Calculations with PBE in the unnamed plane-wave code yielded the density of states near the Fermi level and change in volume per atom of 19 platinum-doped crystals, which are listed below.

| crystal | crystal structure | defect | DOS within 0.4 eV of the Fermi level (states/eV per atom) | change in volume (%) |
|---|---|---|---|---|
| CoSi2 | fluorite | Pt-doped, cell of 24 atoms | 0.321 | 2.992 |
| CoNiSi3Ge | R3m | Pt-doped, cell of 24 atoms | 0.242 | 2.810 |
| MnFe2Ni9 | Cmmm | Pt-doped, cell of 24 atoms | 0.808 | 2.168 |
| NiPdSi | P-62m | Pt-doped, cell of 27 atoms | 0.255 | 1.870 |
| MnCuAs | Pnma | Pt-doped, cell of 24 atoms | 0.607 | 1.800 |
| Fe | I4/mmm | Pt-doped, cell of 32 atoms | 1.283 | 1.734 |
| HfFe2 | cubic Laves | Pt-doped, cell of 24 atoms | 0.842 | 1.674 |
| LaNi2 | cubic Laves | Pt-doped, cell of 24 atoms | 0.697 | 1.496 |
| Co2NiSi6 | I4/mmm | Pt-doped, cell of 45 atoms | 0.253 | 1.464 |
| Fe2Ni | I4/mmm | Pt-doped, −2% biaxial strain in the (001) plane, cell of 27 atoms | 0.856 | 0.965 |
| AlCu2Ag | Cmmm | Pt-doped, cell of 32 atoms | 0.290 | 0.838 |
| Al4CuRu | P4/nmm | Pt-doped, cell of 24 atoms | 0.420 | 0.594 |
| Ru | fcc | Pt-doped, cell of 27 atoms | 1.067 | 0.418 |
| Ti3Ir | Pm-3n | Pt-doped, cell of 32 atoms | 1.314 | 0.224 |
| Os | hcp | Pt-doped, cell of 36 atoms | 0.607 | 0.208 |
| SrPd2As2 | P4/mmm | Pt-doped, cell of 30 atoms | 0.416 | 0.096 |
| CuAu4 | R-3m | Pt-doped, cell of 35 atoms | 0.310 | -0.533 |
| In3Ag5 | P-3m1 | Pt-doped, cell of 32 atoms | 0.329 | -0.549 |
| Cu8Ag3AuSn4 | Cm | Pt-doped, cell of 32 atoms | 0.305 | -0.718 |

Among the crystals considered, Pt-doped CoSi2 has the largest change in volume per atom (2.992 %) and Pt-doped Cu8Ag3AuSn4 the smallest (-0.718 %). The density of states near the Fermi level and the change in volume per atom appear to be unrelated in this table.